## Point defects in crystals that contain silicon: distance to the site's neighbours and density of states near the Fermi level

For 7 point defects in crystals that contain silicon, VASP 6.6.1 calculations at the PBEsol level give the distance to the site's neighbours and density of states near the Fermi level shown below.

| crystal | crystal structure | defect | mean distance to neighbours (Å) | DOS within 0.4 eV of the Fermi level (states/eV per atom) |
|---|---|---|---|---|
| Ni2RuSi6 | P-3m1 | 25% Fe | 2.311 | 0.37 |
| TaSi3C4 | P3m1 | Mo-doped, cell of 32 atoms | 2.015 | 0.33 |
| NiPdSi2 | Pmm2 | 12.5% C | 2.555 | 0.31 |
| HfTi2TaSi8 | Pm | Mg-doped, cell of 24 atoms | 2.730 | 0.31 |
| CaSi2 | R-3m | 25% Al | 2.362 | 0.30 |
| Pd2SiGe | Pmn2_1 | 25% Sb, −3% biaxial strain in the (010) plane | 2.769 | 0.29 |
| TiSi2 | Fddd | 25% Nb | 2.683 | 0.29 |

By and large, the crystals with the larger distance to the site's neighbours are those with the lower density of states near the Fermi level. Against this tendency, the distance to the site's neighbours of Mg-doped HfTi2TaSi8 exceeds that of CaSi2 with 25% Al (2.730 Å against 2.362 Å), while its density of states near the Fermi level is higher: 0.31 states/eV per atom against 0.30 states/eV per atom.